We calculated the band gaps of 9 crystals of space group I-42d with LDA, using SIESTA. The results are collected in the table. Structural relaxation was done beforehand, with PBE. The mean atomic mass column needs no calculation, since it follows from the formula alone.

| crystal | mean atomic mass (u) | band gap (eV) |
|---|---|---|
| GeSe2 | 77 | 1.487 |
| MgSnAs2 | 73 | 0.257 |
| SiGe2Sn | 73 | 0.000 |
| GaCuSe2 | 73 | 0.000 |
| GaInN2 | 53 | 0.420 |
| InAlN2 | 42 | 1.479 |
| CuBS2 | 35 | 1.753 |
| ZnBeO2 | 27 | 2.731 |
| MgSiN2 | 20 | 3.328 |

With a band gap of 1.487 eV for GeSe2 and 1.479 eV for InAlN2, the two are almost equal in band gap. Their mean atomic mass, however, differs clearly: 77 u against 42 u. As a rule, the mean atomic mass is lower where the band gap is larger, though the rule is not strict. One exception is GeSe2. Its band gap is larger than that of MgSnAs2 (1.487 eV against 0.257 eV), and still its mean atomic mass, at 77 u, is higher than that of MgSnAs2, at 73 u.

Measured band gaps are usually larger than those calculated with LDA.